This table gives the transverse speed of sound and Young's modulus of 13 crystals that contain gallium. The values come from LDA calculations run in Quantum ESPRESSO.

| crystal | structure | transverse speed of sound (km/s) | Young's modulus (GPa) |
|---|---|---|---|
| Al5GaN6 | P31m | 5.624 | 306 |
| GaB2P3 | P3m1 | 4.870 | 214 |
| GaBP2 | P-4m2 | 4.722 | 212 |
| GaP | zinc blende | 3.610 | 138 |
| Ga3As2P | I-4m2 | 3.093 | 121 |
| AlGa2SbP2 | P3m1 | 3.082 | 105 |
| GaAs | zinc blende | 2.895 | 114 |
| ScGaNi2 | Heusler | 2.756 | 154 |
| YGaN2 | P3m1 | 2.634 | 104 |
| GaInAs2 | P-4m2 | 2.441 | 86 |
| GaSb | zinc blende | 2.405 | 83 |
| ZnAlGaSe4 | I-4 | 2.370 | 70 |
| AlGaHgS4 | I-4 | 2.265 | 62 |

Among these crystals, the Young's modulus is highest for Al5GaN6 (306 GPa). It is lowest for AlGaHgS4 (62 GPa). Crystals with a higher transverse speed of sound mostly have a higher Young's modulus as well. This is a tendency, and exceptions occur. Ga3As2P and ScGaNi2 go against this tendency. Ga3As2P has the higher transverse speed of sound of the two (3.093 km/s against 2.756 km/s). Yet its Young's modulus is lower (121 GPa against 154 GPa).